Below are 7 crystals that contain aluminium. Their mean nearest-neighbour distance and Poisson's ratio come from calculations with PBEsol, run in VASP.

| crystal | mean nearest-neighbour distance (Å) | Poisson's ratio |
|---|---|---|
| LaAl3C3 (P6_3/mmc) | 2.13 | 0.18 |
| Sc2AlSi2 (Immm) | 2.56 | 0.23 |
| Al3PtRu2 (Cmmm) | 2.56 | 0.26 |
| Al4CoRu3 (Im-3m) | 2.55 | 0.27 |
| ZnAlRh2 (P4/mmm) | 2.57 | 0.29 |
| AlCuPt2 (P4/mmm) | 2.64 | 0.32 |
| Sc2Al3Ni (P-3m1) | 2.71 | 0.33 |

Sorting the rows by Poisson's ratio reveals a pattern. Crystals whose Poisson's ratio is higher tend to have a mean nearest-neighbour distance that is larger, though not in every case. The tendency does not hold everywhere. Take Al4CoRu3 and Sc2AlSi2. The Poisson's ratio of Al4CoRu3 is 0.27 and that of Sc2AlSi2 is 0.23, so Al4CoRu3 has the higher Poisson's ratio. Even so, the mean nearest-neighbour distance of Al4CoRu3 is smaller than that of Sc2AlSi2, 2.55 Å compared with 2.56 Å. For the mean nearest-neighbour distance, the two ends of the range are Sc2Al3Ni and LaAl3C3. Sc2Al3Ni sits at the top with 2.71 Å, and LaAl3C3 sits at the bottom with 2.13 Å.